## Computed mean nearest-neighbour distances across crystals of space group I-4m2

We report the mean nearest-neighbour distances of 6 crystals of space group I-4m2. The values were obtained from HSE06 calculations in the unnamed code. The calculations do not provide the mean atomic mass. It is obtained from the formula of each crystal.

```
crystal   mean nearest-neighbour distance (Å)  mean atomic mass (u)
Al3AsN2                                 2.018                    31
Ga3AsN2                                 2.069                    52
In3AsN2                                 2.265                    75
ZnBeTeSe                                2.378                    70
Sc2GeTe4                                2.895                    96
SnPb                                    3.117                   163
```

In most cases, the crystals with the larger mean nearest-neighbour distance also have the higher mean atomic mass. The tendency does not hold for ZnBeTeSe and In3AsN2. Although ZnBeTeSe has a larger mean nearest-neighbour distance, 2.378 Å compared with 2.265 Å, its mean atomic mass of 70 u is lower than the 75 u of In3AsN2. Along Al3AsN2 2.018 Å, Ga3AsN2 2.069 Å, In3AsN2 2.265 Å, where only one element changes down a group, each step raises the mean nearest-neighbour distance.